### Crystals that contain cobalt: volume per atom, density and formation energy

Listed: volume per atom, density and formation energy of 16 crystals that contain cobalt, computed with PET-OMat-S in UPET. The mean atomic mass is not a calculated result. It follows from the formula.

```
crystal             volume per atom (Å³)  density (g/cm³)  formation energy (eV/atom)  mean atomic mass (u)
CoNi3N (R3m)                      10.650            7.766                       0.216                 49.80
CoMo (P4/mmm)                     13.315            9.658                       0.151                 77.44
Co2Pd (P-3m1)                     12.558            9.886                       0.073                 74.76
FeCo2Pd (Pmmm)                    12.334            9.429                       0.053                 70.03
Co4WMo (F-43m)                    11.990           11.899                       0.022                 85.92
Fe2Co2BC (Pm)                      9.573            7.297                      -0.003                 42.06
FeCoSb4 (P2/m)                    20.354            8.183                      -0.090                100.30
CoPtB (Ima2)                      10.742           13.645                      -0.091                 88.27
Ga2Fe3Co3C (P4mm)                 11.137            8.214                      -0.113                 55.09
Fe2CoGe (F-43m)                   11.670            8.653                      -0.166                 60.81
Ta7Co6 (R-3m)                     14.350           14.422                      -0.263                124.63
TaCoN2 (P-6m2)                    10.246           10.854                      -0.350                 66.97
Lu2FeCoC2 (Pmmm)                  14.337            9.434                      -0.353                 81.46
ZrCo2Sn (Heusler)                 15.604            8.721                      -0.398                 81.95
Mn2CoNiSi2 (P-6m2)                11.384            6.896                      -0.440                 47.28
Al6CoIr5 (Cmmm)                   13.394           12.211                      -0.898                 98.49
```

- The largest volume per atom is found for FeCoSb4 (20.354 Å³), the smallest for Fe2Co2BC (9.573 Å³).
- Where the volume per atom is larger, the mean atomic mass is usually higher as well.
- Against this trend, the mean atomic mass of Co2Pd (74.76 u) is lower than that of CoPtB (88.27 u), even though the volume per atom of Co2Pd (12.558 Å³) is larger than that of CoPtB (10.742 Å³).
- A close match in volume per atom is found for CoNi3N and CoPtB, at 10.650 Å³ and 10.742 Å³. In mean atomic mass they are clearly apart, at 49.80 u and 88.27 u.